We calculated the volume per atom and density of 13 crystals of two elements. The method was PBE. The program was the unnamed code. The results are collected in the table below. The column with the mean atomic mass needs no calculation. You can get it from the formula alone.

```
crystal   structure  volume per atom (Å³)  density (g/cm³)  mean atomic mass (u)
K2H5           P6mm                 29.16              0.7                  11.9
Mg3B         I4/mmm                 16.98              2.0                  20.9
Ti4H         P6/mmm                 15.44              4.1                  38.5
Al3Ni2       P4/mbm                 13.35              4.9                  39.7
K3Eu          Fm-3m                 66.01              1.7                  67.3
SnO       rock salt                 16.76              6.7                  67.4
Ni3I     Cu3Au type                 13.91              9.0                  75.7
GaMo        WC type                 15.62              8.8                  82.8
Bi2H3          Cmmm                 18.68              7.5                  84.2
MnSb      CsCl type                 19.16              7.7                  88.3
Sb2As3         R-3m                 24.00              6.5                  93.7
SnAs      rock salt                 24.50              6.6                  96.8
Ir4Ru      P6_3/mmc                 14.39             20.1                 174.0
```

Which crystal has the highest density? The answer is Ir4Ru, with 20.1 g/cm³. The lowest density is found for K2H5, with 0.7 g/cm³. There is a tendency in the table. Crystals with a higher density generally show a higher mean atomic mass. It holds for most crystals, but not necessarily for all. Not every crystal follows this trend. Compare Ni3I with SnAs. Ni3I has the higher density of the two, 9.0 g/cm³ against 6.6 g/cm³. Yet its mean atomic mass is lower, 75.7 u against 96.8 u. At first this result may look odd. The atoms of SnAs are heavier, but SnAs is less dense than Ni3I. The explanation is the volume per atom: 24.50 Å³ for SnAs and 13.91 Å³ for Ni3I. Density is mean atomic mass over volume per atom. So the extra room in SnAs accounts for its lower density.